Films that contain antimony: surface energy, minimum direct gap and electron affinity

For 12 films that contain antimony, the table gives the surface energy, minimum direct gap and electron affinity as calculated with PBE using Quantum ESPRESSO 7.5.

| crystal | crystal structure | film | surface energy (J/m²) | minimum direct gap (eV) | electron affinity (eV) |
|---|---|---|---|---|---|
| Al3Ga3Sb3As2P(10-10) | P31m | 6.3 Å | 0.488 | 0.83 | 4.62 |
| Li3Sb(0001) | P6_3/mmc | 8.3 Å | 0.353 | 1.47 | 2.02 |
| In3Sb2As(100) | I-4m2 | 4.6 Å | 0.305 | 0.86 | 3.94 |
| Ga2In3Sb4As(11-20) | R3m | 4.5 Å | 0.301 | 1.35 | 3.80 |
| Al2SbAs(11-20) | R3m | 8.5 Å | 0.544 | 1.32 | 4.13 |
| AlInSbAs(11-20) | R3m | 6.6 Å | 0.521 | 0.58 | 4.57 |
| Ga5SbAs4(11-20) | R3m | 8.3 Å | 0.481 | 1.01 | 3.90 |
| Al4GaSbAs4(11-20) | R3m | 4.1 Å | 0.482 | 1.86 | 3.69 |
| Ga4InSb5(11-20) | R3m | 4.5 Å | 0.324 | 1.27 | 3.87 |
| NaSbSeS(11-20) | R3m | 10.2 Å | 0.327 | 1.08 | 3.64 |
| In3SbAs2(100) | Imm2 | 8.9 Å | 0.388 | 0.75 | 4.03 |
| GaInSbP(11-20) | P3m1 | 8.5 Å | 0.163 | 0.93 | 3.92 |

A larger minimum direct gap mostly goes with a smaller electron affinity. Al2SbAs(11-20) runs against this: its minimum direct gap is larger than that of Ga5SbAs4(11-20) (1.32 eV against 1.01 eV), yet its electron affinity is larger (4.13 eV against 3.90 eV). The largest minimum direct gap is found for Al4GaSbAs4(11-20) and the smallest for AlInSbAs(11-20), with 1.86 eV and 0.58 eV.